For each of 10 sheets that contain silicon, the workflow calculated the energy above the bulk and band gap with rVV10, using VASP. The results are collected in the following table.

```
crystal               form  energy above the bulk (J/m²)  band gap (eV)
Si6GeSn2PbC6      2 layers                           0.4            0.0
SiS           single layer                           0.3            0.4
MgSiTe3           3 layers                           0.4            0.0
Cr2SiGeSe6        2 layers                           0.4            0.8
CrSiTe3       single layer                           0.4            0.5
SiTe2         single layer                           0.3            1.1
Cr2SiGeTe6    single layer                           0.4            0.4
SiS2              2 layers                           0.4            1.3
In2SiS3       single layer                           0.4            2.2
YSiTe3            3 layers                           0.3            0.8
```

Averaged over the 3 crystals that contain sulfur, the band gap is 1.3 eV. For the rest of the table the mean is 0.5 eV. No clear connection between the band gap and the energy above the bulk can be seen in these results.